Listed below are 10 crystals that contain tantalum with their Young's modulus, basal-plane Drude plasma energy, product of resistivity and mean free path and elastic constant C13. All values were calculated with PBEsol in the unnamed plane-wave code.

```json
[
  {"crystal": "TaMoN (P3m1)", "Young's modulus (GPa)": 275, "basal-plane Drude plasma energy (eV)": 6.360, "resistivity × mean free path (×10⁻¹⁶ Ω m²)": 6.8, "C13 (GPa)": 256.6},
  {"crystal": "Ta2CuRu (I4/mmm)", "Young's modulus (GPa)": 167, "basal-plane Drude plasma energy (eV)": 5.817, "resistivity × mean free path (×10⁻¹⁶ Ω m²)": 8.1, "C13 (GPa)": 192.5},
  {"crystal": "Ta2MoC3 (P-3m1)", "Young's modulus (GPa)": 526, "basal-plane Drude plasma energy (eV)": 6.313, "resistivity × mean free path (×10⁻¹⁶ Ω m²)": 8.1, "C13 (GPa)": 244.6},
  {"crystal": "TaWGe (I4mm)", "Young's modulus (GPa)": 217, "basal-plane Drude plasma energy (eV)": 5.241, "resistivity × mean free path (×10⁻¹⁶ Ω m²)": 8.3, "C13 (GPa)": 163.0},
  {"crystal": "TaNbMoC3 (I4mm)", "Young's modulus (GPa)": 518, "basal-plane Drude plasma energy (eV)": 7.142, "resistivity × mean free path (×10⁻¹⁶ Ω m²)": 8.6, "C13 (GPa)": 126.9},
  {"crystal": "TiTaAg2 (P-6m2)", "Young's modulus (GPa)": 123, "basal-plane Drude plasma energy (eV)": 4.678, "resistivity × mean free path (×10⁻¹⁶ Ω m²)": 11.7, "C13 (GPa)": 75.7},
  {"crystal": "TaNbSi4 (P4/mmm)", "Young's modulus (GPa)": 333, "basal-plane Drude plasma energy (eV)": 5.735, "resistivity × mean free path (×10⁻¹⁶ Ω m²)": 12.9, "C13 (GPa)": 107.1},
  {"crystal": "TiTaGe (I4/mmm)", "Young's modulus (GPa)": 110, "basal-plane Drude plasma energy (eV)": 4.366, "resistivity × mean free path (×10⁻¹⁶ Ω m²)": 13.7, "C13 (GPa)": 86.4},
  {"crystal": "TaAl2Cu (P4/mmm)", "Young's modulus (GPa)": 234, "basal-plane Drude plasma energy (eV)": 4.909, "resistivity × mean free path (×10⁻¹⁶ Ω m²)": 15.3, "C13 (GPa)": 98.7},
  {"crystal": "TaNbVN3 (P-6)", "Young's modulus (GPa)": 440, "basal-plane Drude plasma energy (eV)": 2.882, "resistivity × mean free path (×10⁻¹⁶ Ω m²)": 26.2, "C13 (GPa)": 150.4}
]
```

The elastic constant C13 ranges from 75.7 GPa for TiTaAg2 to 256.6 GPa for TaMoN. Where the elastic constant C13 is higher, the product of resistivity and mean free path is mostly smaller. This does not hold for TaNbVN3 and TiTaAg2. The elastic constant C13 of TaNbVN3 is higher (150.4 GPa against 75.7 GPa), but its product of resistivity and mean free path is larger, at 26.2 ×10⁻¹⁶ Ω m² against 11.7 ×10⁻¹⁶ Ω m².